Listed below are 13 crystals of three elements with their density and mean nearest-neighbour distance, as obtained from PBEsol calculations in VASP 6.6.1. Unlike the other quantities, the mean atomic mass requires no calculation beyond the formula.

```json
[
  {"crystal": "In3Bi2Sb", "structure": "P3m1", "mean atomic mass (u)": 147.4, "density (g/cm³)": 6.645, "mean nearest-neighbour distance (Å)": 2.87},
  {"crystal": "Pb6SeS5", "structure": "P-6m2", "mean atomic mass (u)": 123.5, "density (g/cm³)": 6.433, "mean nearest-neighbour distance (Å)": 2.89},
  {"crystal": "In3AgO2", "structure": "R-3m", "mean atomic mass (u)": 80.7, "density (g/cm³)": 6.358, "mean nearest-neighbour distance (Å)": 2.13},
  {"crystal": "Ga4SnSe7", "structure": "Pc", "mean atomic mass (u)": 79.2, "density (g/cm³)": 5.027, "mean nearest-neighbour distance (Å)": 2.43},
  {"crystal": "Cu3SbSe4", "structure": "Pmm2", "mean atomic mass (u)": 78.5, "density (g/cm³)": 5.841, "mean nearest-neighbour distance (Å)": 2.40},
  {"crystal": "Ti6Ga16Ni7", "structure": "Fm-3m", "mean atomic mass (u)": 62.5, "density (g/cm³)": 7.499, "mean nearest-neighbour distance (Å)": 2.47},
  {"crystal": "Al3InAs4", "structure": "P2/m", "mean atomic mass (u)": 61.9, "density (g/cm³)": 5.309, "mean nearest-neighbour distance (Å)": 2.62},
  {"crystal": "CdZnS2", "structure": "Cm", "mean atomic mass (u)": 60.5, "density (g/cm³)": 4.588, "mean nearest-neighbour distance (Å)": 2.37},
  {"crystal": "Al3Ga2As5", "structure": "C2", "mean atomic mass (u)": 59.5, "density (g/cm³)": 4.327, "mean nearest-neighbour distance (Å)": 2.46},
  {"crystal": "MnBeSe2", "structure": "P-4m2", "mean atomic mass (u)": 55.5, "density (g/cm³)": 4.503, "mean nearest-neighbour distance (Å)": 2.32},
  {"crystal": "RbCuO", "structure": "I4/mmm", "mean atomic mass (u)": 55.0, "density (g/cm³)": 4.263, "mean nearest-neighbour distance (Å)": 2.15},
  {"crystal": "Sc7AlN8", "structure": "C2/m", "mean atomic mass (u)": 28.4, "density (g/cm³)": 4.335, "mean nearest-neighbour distance (Å)": 2.19},
  {"crystal": "LaH3O3", "structure": "P6_3/m", "mean atomic mass (u)": 27.1, "density (g/cm³)": 4.586, "mean nearest-neighbour distance (Å)": 1.20}
]
```

Crystals with a higher density tend to have a higher mean atomic mass. The tendency does not hold in every case. Compare Ti6Ga16Ni7 and In3AgO2: the former has the higher density (7.499 g/cm³ against 6.358 g/cm³), but its mean atomic mass is lower (62.5 u against 80.7 u).

The lower density of In3AgO2, despite its heavier atoms, follows from the space they occupy. The volume per atom is 21.1 Å³, compared with 13.8 Å³ for Ti6Ga16Ni7. Among the 3 crystals that contain indium, the density averages 6.104 g/cm³. The other crystals average 5.140 g/cm³. The highest density in the table belongs to Ti6Ga16Ni7 (7.499 g/cm³), the lowest density to RbCuO (4.263 g/cm³).